We calculated the density and volume per atom of 15 crystals that contain carbon. The method was revTPSS, and the runs were done in VASP 6.6.1.

```
crystal             density (g/cm³)  volume per atom (Å³)
MgCN2 (R-3m)                  2.433                 10.98
Si3C (P3m1)                   2.761                 14.48
MgSc2C2 (P-6m2)               2.919                 15.73
SiC (P6_3mc)                  3.221                 10.33
TiC (rock salt)               4.926                 10.09
Al2TlAsC (P4mm)               5.594                 20.50
Sn3C5 (P-43m)                 6.625                 13.04
NbVC2 (P4/mmm)                6.871                 10.14
Nb4AlC3 (P6_3/mmc)            7.022                 12.85
GeSn2Pb4C (P-4m2)             7.558                 31.61
TaAlSiC (R3m)                 7.904                 13.03
TaWSi2C4 (P3m1)               8.227                 11.83
HfTiCN (P3m1)                 9.575                 10.94
Ta2VC3 (P-3m1)               11.976                 10.37
HfTa2C3 (P-3m1)              13.970                 11.42
```

Sorting by density does not sort the volume per atom. The two look unrelated in this set of crystals. Density is the mean atomic mass divided by the volume per atom. With mass in u and volume in Å³, we multiply by 1.6605 to get g/cm³. In the table, GeSn2Pb4C has the largest volume per atom. That value is 31.61 Å³. At the other end sits TiC, with 10.09 Å³.